Crystals of space group R3m, calculated effective electron mass, band gap and effective hole mass

FLEUR calculations with PW91 gave the effective electron mass, band gap and effective hole mass of the 7 crystals of space group R3m set out in the table. The crystal structures had been relaxed beforehand with PBE.

```json
[
  {"crystal": "ZnPbTeSe", "electron mass (mₑ)": 0.2, "band gap (eV)": 0.3, "hole mass (mₑ)": 0.6},
  {"crystal": "MgPbTeSe", "electron mass (mₑ)": 0.2, "band gap (eV)": 0.6, "hole mass (mₑ)": 0.3},
  {"crystal": "Y2Sc2InN5", "electron mass (mₑ)": 0.4, "band gap (eV)": 0.6, "hole mass (mₑ)": 0.4},
  {"crystal": "GaBP2", "electron mass (mₑ)": 0.4, "band gap (eV)": 0.5, "hole mass (mₑ)": 0.3},
  {"crystal": "YSc2InN4", "electron mass (mₑ)": 0.4, "band gap (eV)": 0.8, "hole mass (mₑ)": 0.4},
  {"crystal": "Ti2Pt2SiGe", "electron mass (mₑ)": 0.6, "band gap (eV)": 0.9, "hole mass (mₑ)": 0.7},
  {"crystal": "TiSiC2", "electron mass (mₑ)": 0.8, "band gap (eV)": 1.3, "hole mass (mₑ)": 1.4}
]
```

There is a general tendency in the table for a larger effective electron mass to go with a larger band gap, although it does not hold for every pair. It does not hold for GaBP2 against MgPbTeSe: effective electron mass 0.4 mₑ against 0.2 mₑ, but band gap 0.5 eV against 0.6 eV, so the band gap of GaBP2 is smaller. Band gap runs from 0.3 eV for ZnPbTeSe up to 1.3 eV for TiSiC2.